This table lists band gap and ionisation energy for 11 films with (100) faces. All values were calculated with PBEsol in GPAW.

<table>
<tr><th>crystal</th><th>crystal structure</th><th>film</th><th>band gap (eV)</th><th>ionisation energy (eV)</th></tr>
<tr><td>SiGe4(100)</td><td>C2/m</td><td>17.2 Å, H-capped</td><td>0.64</td><td>4.39</td></tr>
<tr><td>Si5Sn(100)</td><td>I-4m2</td><td>7.9 Å, H-capped</td><td>0.76</td><td>4.46</td></tr>
<tr><td>ZnPbPF(100)</td><td>P4/nmm</td><td>7.9 Å</td><td>1.16</td><td>4.71</td></tr>
<tr><td>Ba2ZrS4(100)</td><td>I4/mmm</td><td>4.9 Å</td><td>1.73</td><td>4.80</td></tr>
<tr><td>Cd2SiSnP4(100)</td><td>I-4</td><td>8.6 Å</td><td>0.88</td><td>5.07</td></tr>
<tr><td>BaIF(100)</td><td>P4/nmm</td><td>13.8 Å</td><td>3.76</td><td>5.18</td></tr>
<tr><td>Al2GaAs3(100)</td><td>Imm2</td><td>6.0 Å</td><td>0.21</td><td>5.27</td></tr>
<tr><td>Al2InP3(100)</td><td>I-4m2</td><td>4.0 Å</td><td>1.85</td><td>5.65</td></tr>
<tr><td>Mg3H2Cl4(100)</td><td>I4/mmm</td><td>3.6 Å</td><td>4.27</td><td>7.38</td></tr>
<tr><td>NbAlO4(100)</td><td>C2/m</td><td>17.4 Å</td><td>3.16</td><td>7.68</td></tr>
<tr><td>SiO2(100)</td><td>P4_12_12</td><td>5.0 Å</td><td>5.75</td><td>8.55</td></tr>
</table>

Where the band gap is larger, the ionisation energy is usually higher too. Compare ZnPbPF(100) with Al2GaAs3(100). The band gap of ZnPbPF(100), 1.16 eV, is larger than the 0.21 eV of Al2GaAs3(100). The ionisation energy of ZnPbPF(100), 4.71 eV, is lower than the 5.27 eV of Al2GaAs3(100). This goes against the tendency. The band gap ranges from 0.21 eV for Al2GaAs3(100) to 5.75 eV for SiO2(100).